## Films that contain germanium compared by work function and density of states near the Fermi level

Below are 13 films that contain germanium. Their work function and density of states near the Fermi level were calculated using PBEsol as implemented in GPAW 26.7.0.

| crystal | crystal structure | film | work function (eV) | DOS within 0.2 eV of the Fermi level (states/eV per atom) |
|---|---|---|---|---|
| CoMoGe2(100) | P2_1 | 14.5 Å | 4.608 | 0.531 |
| Si3GeC2(11-20) | P3m1 | 8.1 Å | 4.578 | 0.183 |
| BaCo2Ge2(100) | I4/mmm | 7.9 Å | 3.142 | 0.839 |
| Pt2W5Si5Ge3(100) | – | 8 Å, Pt at the surface | 4.925 | 0.709 |
| SiGe3SnPb2C(010) | Amm2 | 12.4 Å | 4.421 | 0.376 |
| PtIrSiGe(010) | P2_1/m | 5.4 Å | 4.789 | 0.483 |
| VWSi3Ge(010) | Amm2 | 4.5 Å | 4.557 | 0.966 |
| NbReGe4(100) | C2/m | 8.3 Å | 4.671 | 0.665 |
| W2Si3Ge(010) | Amm2 | 6.9 Å | 4.433 | 0.684 |
| CoNiSi3Ge(11-20) | R3m | 7.6 Å | 4.975 | 0.450 |
| PtGe2(001) | Pnnm | 5.8 Å | 4.692 | 0.507 |
| NiPdGe2(100) | Pmn2_1 | 5.3 Å | 4.430 | 0.443 |
| Pd2SiGe(010) | P2_1/m | 6.9 Å | 4.585 | 0.355 |

The largest work function belongs to CoNiSi3Ge(11-20) (4.975 eV), the smallest work function to BaCo2Ge2(100) (3.142 eV). The density of states near the Fermi level and the work function do not appear to be related here in any clear way.